## Young's modulus and density in a set of crystals that contain lead

The table below lists Young's modulus and density for 10 crystals that contain lead, all calculated with LDA in CP2K 2026.2. Keep in mind that some of these crystals exist only on paper, and calculations of this kind cannot tell whether each one can be made.

```
crystal              Young's modulus (GPa)  density (g/cm³)
Si4Ge6SnPb (Pmm2)                   122.73              5.3
Pb6SeS5 (P-3m1)                      91.05              8.2
SnPb3Te3Se (P4/mmm)                  78.46              8.2
SnPb2TeS2 (C2/m)                     81.13              7.6
Si2Ge3Pb (Imm2)                     117.89              5.8
YPb3 (Cu3Au type)                    39.64             11.2
SiGe2Pb (Pmm2)                       99.52              6.4
Hg3PbSe4 (P-43m)                     13.28              7.7
SnPb3Se4 (Cmmm)                      86.27              8.2
SiGePbC (P3m1)                      147.65              7.1
```

Crystals with a higher Young's modulus mostly have a lower density, though not in every case. An exception shows up with Pb6SeS5, whose Young's modulus of 91.05 GPa is higher than that of SnPb2TeS2 (81.13 GPa). Its density, 8.2 g/cm³, is nonetheless higher than the 7.6 g/cm³ of SnPb2TeS2. For Hg3PbSe4 the Young's modulus is 13.28 GPa, the lowest in the set, whereas SiGePbC reaches 147.65 GPa, the highest.